# Crystals of space group Cmmm that contain chlorine compared by formation energy, effective hole mass and band gap

Below are 8 crystals of space group Cmmm that contain chlorine. Their formation energy, effective hole mass and band gap were calculated using PBEsol as implemented in GPAW.

```
crystal        formation energy (eV/atom)  hole mass (mₑ)  band gap (eV)
Cs2Ge2BrCl5                         -1.39           0.055            0.5
Cs2SnPbBr3Cl3                       -1.45           0.083            0.7
K6ICl5                              -1.92           1.449            4.5
Rb2Sn2BrCl5                         -1.42           0.065            0.5
Li6IBrCl4                           -1.73           0.784            5.0
RbKAl2Cl8                           -1.68           3.113            3.6
Cs5Br2Cl3                           -1.97           1.226            4.7
Cs2Sn2BrCl5                         -1.48           0.055            0.4
```

- The band gap generally runs against the formation energy: where one is higher, the other is usually smaller.
- One exception is Cs2Ge2BrCl5, whose formation energy of -1.39 eV/atom is higher than the -1.48 eV/atom of Cs2Sn2BrCl5, whilst its band gap, 0.5 eV, is larger than 0.4 eV.
- At the top end, Cs2Ge2BrCl5 reaches a formation energy of -1.39 eV/atom, and at the bottom end Cs5Br2Cl3 has -1.97 eV/atom.